Computed values of net spin moments per atom: crystals that contain rhodium

Calculations with RPBE in GPAW 26.7.0 gave the net spin moments per atom shown here for 10 crystals that contain rhodium. The crystal structures were relaxed beforehand with PBE. Unlike the other quantities, the mean atomic mass requires no calculation beyond the formula.

```json
[
  {"crystal": "CoRh", "structure": "R-3m", "net moment per atom (μB)": 1.18, "mean atomic mass (u)": 80.92},
  {"crystal": "Co2RhIr", "structure": "Pmm2", "net moment per atom (μB)": 0.97, "mean atomic mass (u)": 103.25},
  {"crystal": "CoRh", "structure": "Fd-3m", "net moment per atom (μB)": 1.14, "mean atomic mass (u)": 80.92},
  {"crystal": "CoRh", "structure": "Imma", "net moment per atom (μB)": 1.14, "mean atomic mass (u)": 80.92},
  {"crystal": "Co3Rh", "structure": "P-6m2", "net moment per atom (μB)": 1.45, "mean atomic mass (u)": 69.93},
  {"crystal": "CuRh", "structure": "CsCl type", "net moment per atom (μB)": 0.49, "mean atomic mass (u)": 83.23},
  {"crystal": "CoRh", "structure": "WC type", "net moment per atom (μB)": 1.25, "mean atomic mass (u)": 80.92},
  {"crystal": "CoRh2Ir", "structure": "Pmm2", "net moment per atom (μB)": 0.70, "mean atomic mass (u)": 114.24},
  {"crystal": "Co9RhIr2", "structure": "P-62m", "net moment per atom (μB)": 1.39, "mean atomic mass (u)": 84.81},
  {"crystal": "Co9Rh2Ir", "structure": "P-62m", "net moment per atom (μB)": 1.43, "mean atomic mass (u)": 77.37}
]
```

Where the mean atomic mass is higher, the net spin moment per atom is mostly smaller. Against the trend, Co9RhIr2, although its mean atomic mass (84.81 u) is higher than that of CoRh (Fd-3m) (80.92 u), has a net spin moment per atom of 1.39 μB, which is larger than the 1.14 μB of CoRh (Fd-3m). CuRh and Co9RhIr2 have nearly the same mean atomic mass (83.23 u and 84.81 u), but their net spin moment per atom differs clearly: 0.49 μB and 1.39 μB. CuRh has the smallest net spin moment per atom in the table, at 0.49 μB. The largest net spin moment per atom, 1.45 μB, is found for Co3Rh.